## Crystals that contain oxygen and their calculated minimum direct gaps

Listed below are the minimum direct gaps of 8 crystals that contain oxygen, as calculated using r2SCAN and the GPAW code. Unlike the other columns, the mean atomic mass is determined by the formula alone and is not a result of the calculations.

```
crystal    structure  mean atomic mass (u)  minimum direct gap (eV)
TiSiO4           I-4                  23.3                    4.784
HfGe3O8         P2/m                  43.7                    2.199
TiWO5           Pmm2                  44.5                    0.809
Ge3Bi2O9      P6_3/m                  55.7                    3.654
Sr2NbBiO6       Amm2                  57.3                    3.800
HfSnO4        P4/nbm                  60.2                    3.763
PbZrO3          Cmcm                  69.3                    2.504
BaHf2PbO6       Amm2                  79.8                    4.404
```

The minimum direct gap is largest for TiSiO4 (4.784 eV) and smallest for TiWO5 (0.809 eV). In the present data, the minimum direct gap gives no reliable indication of the mean atomic mass.